## Crystals of space group P-3m1: calculated density, elastic constant C33, elastic constant C44 and elastic constant C12

We calculated the density, elastic constant C33, elastic constant C44 and elastic constant C12 of 9 crystals of space group P-3m1 with PET-OMAD-S+D3(BJ), using UPET, and collect the results in the table below.

\begin{tabular}{lrrrr}
\hline
crystal & density (g/cm³) & C33 (GPa) & C44 (GPa) & C12 (GPa) \\
\hline
Sc2Ga3InN6 & 6.701 & 412 & 96.21 & 145 \\
YGaIn4N6 & 8.047 & 335 & 91.83 & 144 \\
Sc2Al3InN6 & 5.264 & 508 & 138.97 & 136 \\
Y3Sc2InN6 & 6.094 & 344 & 112.02 & 103 \\
YSc2N3 & 5.148 & 408 & 163.21 & 97 \\
LiGaSe2 & 5.409 & 74 & 20.16 & 52 \\
BaAg2S2 & 6.320 & 106 & 10.89 & 51 \\
BaNa2S2 & 3.252 & 60 & 25.18 & 25 \\
K2BaS2 & 3.076 & 36 & 17.07 & 23 \\
\hline
\end{tabular}

A higher elastic constant C12 is, for most of the crystals, accompanied by a higher density. Comparing Sc2Al3InN6 and BaAg2S2 shows a deviation from this behaviour, since Sc2Al3InN6 combines a higher elastic constant C12 (136 GPa against 51 GPa) with a density that is lower (5.264 g/cm³ against 6.320 g/cm³). Separating the 3 crystals that contain sulfur from the rest gives mean values of the density of 4.216 g/cm³ and 6.111 g/cm³, respectively. With a density of 8.047 g/cm³, YGaIn4N6 stands at the upper end of the range, while K2BaS2, at 3.076 g/cm³, marks the lower end.